Oxygen interstitials in crystals that contain aluminium and their computed maximum shift of a host atom and defect formation energy

We computed maximum shift of a host atom and defect formation energy with MACE-MPA-0 in MACE 0.3.16 for 6 oxygen interstitials in crystals that contain aluminium, and the table gives the results.

| crystal | crystal structure | defect | max. shift of a host atom (Å) | defect formation energy (eV) |
|---|---|---|---|---|
| AlIn3O6 | R3 | O interstitial, cell of 41 atoms | 0.89 | 1.8 |
| MgAlInO4 | R3m | O interstitial, cell of 29 atoms | 0.82 | 1.5 |
| InAlN2 | R-3m | O interstitial, −0.5% biaxial strain in the (0001) plane, cell of 29 atoms | 0.72 | 1.2 |
| Hf3Al4C6 | R-3m | O interstitial, cell of 53 atoms | 0.29 | −1.4 |
| YAl2 | cubic Laves | O interstitial, cell of 49 atoms | 0.17 | −4.2 |
| Mg14ZnAl | Amm2 | O interstitial, cell of 33 atoms | 0.12 | −4.4 |

Here the maximum shift of a host atom and the defect formation energy give the same order of crystals from start to finish. A mean maximum shift of a host atom of 0.81 Å holds for the 3 crystals that contain indium, while the rest average 0.19 Å. For the maximum shift of a host atom, the extremes are the O interstitial in AlIn3O6 (0.89 Å) and the O interstitial in Mg14ZnAl (0.12 Å).

The defects are neutral, and their energies are for atoms exchanged with the pure elements.